### Computed Poisson's ratio, mean nearest-neighbour distance, longitudinal speed of sound and Debye temperature for crystals that contain nickel

This table lists 15 crystals that contain nickel with their Poisson's ratio, mean nearest-neighbour distance, longitudinal speed of sound and Debye temperature. All values were calculated with PET-OMat-S in UPET.

```
crystal	structure	Poisson's ratio	mean nearest-neighbour distance (Å)	longitudinal speed of sound (km/s)	elastic Debye temperature (K)
MgNiF4	Cmmm	0.3184	2.0174	6.33	483.60
Ni2CN	P4/mmm	0.3841	2.0256	6.76	485.42
Co2NiPtSi4	Pm	0.3043	2.3086	6.03	455.52
Ni2PtIrSi2	P3m1	0.3552	2.3550	4.53	302.78
ZrNi2PdSi4	Pm	0.3342	2.3825	5.77	395.71
ZrNiSi4	R-3m	0.2787	2.3996	6.70	489.93
MnNi7	Cmmm	0.2837	2.4812	5.79	474.56
Fe5Co3NiPt	Amm2	0.3566	2.5003	4.71	327.03
Al3Ni4Ge	Im-3m	0.3355	2.5055	5.92	428.83
Co3Ni3W2	Amm2	0.3044	2.5128	5.66	439.61
Mn2Ni5Pd	Pmmm	0.2907	2.5229	5.65	446.79
Ni3Cu5Pt2	C2/m	0.3286	2.5530	4.83	352.83
FeCoNi4Pt3	Cm	0.2038	2.5560	4.17	358.86
MnCoNi2Pd2Pt2	Pmmm	0.2932	2.6416	4.62	347.68
NiHg2	P4/mmm	0.3178	2.7139	2.98	188.03
```

- Crystals with a larger mean nearest-neighbour distance mostly have a lower longitudinal speed of sound, though not every pair follows this.
- Against this tendency, Al3Ni4Ge has a larger mean nearest-neighbour distance than Ni2PtIrSi2 (2.5055 Å against 2.3550 Å) but a higher longitudinal speed of sound (5.92 km/s against 4.53 km/s).
- At the top end of the mean nearest-neighbour distance range stands NiHg2 with 2.7139 Å. The bottom end is MgNiF4 with 2.0174 Å.

As with any set of calculations of this kind, it remains open whether every crystal can be made. Some are known only on paper.